# Calculated density of states near the Fermi level and maximum shift of a host atom of point defects in crystals that contain arsenic

Below are the density of states near the Fermi level and maximum shift of a host atom of 11 point defects in crystals that contain arsenic. All values were calculated with r2SCAN in VASP.

\begin{tabular}{lrrrr}
\hline
crystal & crystal structure & defect & DOS within 0.4 eV of the Fermi level (states/eV per atom) & max. shift of a host atom (Å) \\
\hline
TaNb5As6 & P-6m2 & As vacancy (site 3 of 3), cell of 35 atoms & 0.31 & 0.04 \\
GaB2As3 & P3m1 & F interstitial, cell of 37 atoms & 0.06 & 0.08 \\
SnAs & rock salt & Sn vacancy, cell of 31 atoms & 0.37 & 0.08 \\
Ti4As3 & I-43d & Ti vacancy, cell of 27 atoms & 0.72 & 0.08 \\
LuZnCuAs2 & P3m1 & Zn vacancy, cell of 29 atoms & 0.20 & 0.13 \\
Na5Cd2As3 & I4/mmm & Na interstitial, cell of 31 atoms & 0.13 & 0.18 \\
ScAs & rock salt & Cu interstitial, cell of 33 atoms & 0.15 & 0.21 \\
Nb2AsC & P6\_3/mmc & As interstitial, cell of 33 atoms & 0.37 & 0.43 \\
AlIn2As2N & Imm2 & N vacancy, cell of 29 atoms & 0.13 & 0.89 \\
Ag3AsO4 & P-43n & Xe interstitial, cell of 33 atoms & 0.08 & 1.00 \\
AlInSbAs & R3m & As vacancy, cell of 27 atoms & 0.35 & 1.62 \\
\hline
\end{tabular}

Across the table, the density of states near the Fermi level gave no clear indication of the maximum shift of a host atom.